# Results for crystals of space group R3: effective electron mass, elastic constant C44 and elastic constant C33

Below are calculated effective electron mass, elastic constant C44 and elastic constant C33 for 12 crystals of space group R3. The values come from LDA calculations run in the unnamed code.

```
crystal         electron mass (mₑ)  C44 (GPa)  C33 (GPa)
ScAl2GaO6                    0.493        104      364.8
ScAlGa2O6                    0.396         97      348.8
YAl3O6                       0.462        106      330.9
Sc2AlInO6                    0.490         94      277.6
YScAl2O6                     0.773         91      267.5
YSc2AlO6                     1.608         87      264.5
NaTaNbCuO6                   0.826         58      262.0
ScGaIn2O6                    0.296         73      257.5
KNaTaNbO6                    0.548         60      254.8
Na2Li2TaNb3O12               1.240         64      233.8
ScAlGa2S6                    0.462         32      149.8
ScAlGa2Se6                   0.319         23      119.6
```

YSc2AlO6 has the largest effective electron mass in the table (1.608 mₑ), and ScGaIn2O6 has the smallest effective electron mass (0.296 mₑ). No systematic dependence of the effective electron mass on the elastic constant C33 is apparent. A similar elastic constant C33 does not imply a similar effective electron mass: YSc2AlO6 has 264.5 GPa and 1.608 mₑ, NaTaNbCuO6 has 262.0 GPa and 0.826 mₑ.